Calculated values of the maximum shift of a host atom and maximum atomic spin moment are reported for 12 point defects in crystals that contain selenium. Quantum ESPRESSO was used throughout, with PBE as the method.

\begin{tabular}{lrrrr}
\hline
crystal & crystal structure & defect & max. shift of a host atom (Å) & max. spin moment of an atom (μB) \\
\hline
LiCrSeS & R3m & S vacancy, cell of 27 atoms & 0.33 & 3.07 \\
Li8SeS3 & Pm-3m & Li-on-Se antisite, cell of 48 atoms & 0.14 & 0.12 \\
NaCrSe2 & R-3m & Li interstitial, cell of 29 atoms & 0.39 & 3.00 \\
Mg2SeS & R3m & Mg vacancy (next to 3 S and 1 Se), cell of 31 atoms & 0.33 & 0.37 \\
NaCrSeS & R3m & Na vacancy, cell of 27 atoms & 0.08 & 2.74 \\
Cd2SeSO8 & Pm & Cd vacancy (site 2 of 2), cell of 23 atoms & 0.24 & 0.32 \\
La3CuGeSe7 & P6\_3 & Cu-on-Se antisite (site 1 of 3), cell of 24 atoms & 0.49 & 0.08 \\
La2Se2S & P-6m2 & Se vacancy, cell of 34 atoms & 1.25 & 0.11 \\
Cr2TeSe & P-3m1 & Te-on-Se antisite, cell of 32 atoms & 0.10 & 3.65 \\
TaCu3Se4 & P-43m & Cu-on-Ta antisite, cell of 32 atoms & 0.06 & 0.23 \\
MoSe2 & – & Mo vacancy, sheet, cell of 35 atoms & 0.04 & 0.12 \\
Na3CaYSe4 & P-43m & Y vacancy, cell of 35 atoms & 0.69 & 0.32 \\
\hline
\end{tabular}

Among the crystals considered, the Te-on-Se antisite in Cr2TeSe has the largest maximum atomic spin moment, at 3.65 μB, while the smallest maximum atomic spin moment, 0.08 μB, is obtained for the Cu-on-Se antisite in La3CuGeSe7. No consistent trend linking the maximum shift of a host atom to the maximum atomic spin moment can be identified from the values listed. Averaged over the 4 crystals that contain chromium, the maximum atomic spin moment is 3.12 μB. For the rest of the table, the average is 0.21 μB.